The following table gives change in volume per atom, density of states near the Fermi level and distance to the site's neighbours for each of 8 point defects in crystals that contain titanium, as calculated at the r2SCAN level in the unnamed code.

| crystal | crystal structure | defect | change in volume (%) | DOS within 0.4 eV of the Fermi level (states/eV per atom) | mean distance to neighbours (Å) |
|---|---|---|---|---|---|
| Ti2SbP | P6_3/mmc | 25% Cd | 0.5 | 0.56 | 3.003 |
| TiMoSi | Ima2 | 25% Ta | 1.4 | 0.67 | 2.958 |
| Ti2Sn | P6_3/mmc | 25% Sb | -0.1 | 0.91 | 2.923 |
| Ti2Pd | I4/mmm | 20% Pt | -0.1 | 0.68 | 2.727 |
| Hf4Ti3N7 | R-3m | 4.76% P | 2.7 | 0.35 | 2.414 |
| Ti2CN | R-3m | 25% Se | 9.9 | 0.35 | 2.379 |
| Ti8C5 | R-3m | 12.5% Zr | 4.1 | 0.48 | 2.272 |
| HfTi4N5 | R-3m | 20% O | 0.3 | 0.43 | 2.257 |

Averaged over the 3 crystals that contain nitrogen, the density of states near the Fermi level is 0.38 states/eV per atom. For the remaining crystals the average is 0.66 states/eV per atom. The density of states near the Fermi level and the change in volume per atom tend to move in opposite directions: a higher density of states near the Fermi level usually comes with a smaller change in volume per atom. An exception is found in TiMoSi with 25% Ta and HfTi4N5 with 20% O. The density of states near the Fermi level is 0.67 states/eV per atom for TiMoSi with 25% Ta and 0.43 states/eV per atom for HfTi4N5 with 20% O, so TiMoSi with 25% Ta has the higher density of states near the Fermi level, while its change in volume per atom, 1.4 %, is larger than that of HfTi4N5 with 20% O, 0.3 %.